Calculated values of effective hole mass and volume per atom follow for 7 crystals of four elements. Method: PBE. Program: GPAW.

```json
[
  {"crystal": "LuY3Al2O9 (P31m)", "hole mass (mₑ)": 1.59, "volume per atom (Å³)": 12.90},
  {"crystal": "SiGe2SnO8 (P-1)", "hole mass (mₑ)": 1.41, "volume per atom (Å³)": 9.97},
  {"crystal": "Sc3AlIn2N6 (P3m1)", "hole mass (mₑ)": 0.86, "volume per atom (Å³)": 14.31},
  {"crystal": "MgZnCdS3 (P3m1)", "hole mass (mₑ)": 0.52, "volume per atom (Å³)": 22.98},
  {"crystal": "Sc2AlInN4 (Cm)", "hole mass (mₑ)": 0.51, "volume per atom (Å³)": 11.12},
  {"crystal": "NaYTeSe (R3m)", "hole mass (mₑ)": 0.39, "volume per atom (Å³)": 28.87},
  {"crystal": "CsRbPb2Br6 (P4/mmm)", "hole mass (mₑ)": 0.17, "volume per atom (Å³)": 43.07}
]
```

As a rule, though with exceptions, a crystal with a larger volume per atom here has a smaller effective hole mass. One exception: Sc3AlIn2N6 has a larger volume per atom than Sc2AlInN4, 14.31 Å³ against 11.12 Å³, but a larger effective hole mass, 0.86 mₑ against 0.51 mₑ.